Phosphorus-doped crystals and their computed density of states near the Fermi level and substitution energy

The table below lists 8 phosphorus-doped crystals together with their density of states near the Fermi level and substitution energy, all of which were calculated with PBEsol in GPAW 26.7.0.

```
crystal,crystal structure,defect,DOS within 0.4 eV of the Fermi level (states/eV per atom),substitution energy (eV)
Si2Ge7Sn,R3m,"P-doped, cell of 30 atoms",0.16,0.5
Pd2As,P-62m,"P-doped, cell of 27 atoms",0.51,-0.2
Hf2HC,R-3m,"P-doped, cell of 28 atoms",0.44,0.5
GeSb2Te2Se2,R-3m,"P-doped, cell of 28 atoms",0.33,0.9
Si3Ge2Sn2C3,P3m1,"P-doped, cell of 30 atoms",0.13,-0.2
Ta4SeS,P4mm,"P-doped, cell of 24 atoms",0.48,0.2
Si3Ge2SnC2,Pmm2,"P-doped, +3% biaxial strain in the (001) plane, cell of 32 atoms",0.24,-0.2
Si3GeC2,I-4m2,"P-doped, cell of 30 atoms",0.20,0.4
```

The substitution energy does not appear to follow the density of states near the Fermi level in any clear way for these crystals. The defects considered here are neutral, and their energies refer to atoms exchanged with the pure elements.